The values of mean nearest-neighbour distance and density shown here for 7 crystals of three elements were obtained from calculations with PET-OMat-S, run in UPET. The mean atomic mass is not a result of the calculations, but follows directly from the chemical formula.

| crystal | mean nearest-neighbour distance (Å) | density (g/cm³) | mean atomic mass (u) |
|---|---|---|---|
| Ti3Al3C5 (P6_3/mmc) | 2.0575 | 4.0 | 26 |
| Sn6As3P (R-3m) | 2.8784 | 5.2 | 97 |
| GaIn2Sb3 (Pm) | 2.7734 | 5.4 | 111 |
| Zr3WO8 (P-4m2) | 2.1159 | 7.2 | 49 |
| Ta2Al3C4 (P6_3/mmc) | 2.0636 | 8.0 | 55 |
| FeCoPd (P3m1) | 2.5217 | 9.5 | 74 |
| TaW2Mo (P4/mmm) | 2.7786 | 16.2 | 161 |

In mean nearest-neighbour distance, the table spans from Ti3Al3C5, at 2.0575 Å, up to Sn6As3P, at 2.8784 Å. In most pairs of crystals, the one with the larger mean nearest-neighbour distance also has the higher mean atomic mass. The comparison of Sn6As3P with GaIn2Sb3 runs against the tendency: the mean nearest-neighbour distance of Sn6As3P is larger (2.8784 Å against 2.7734 Å), whereas its mean atomic mass is lower (97 u against 111 u).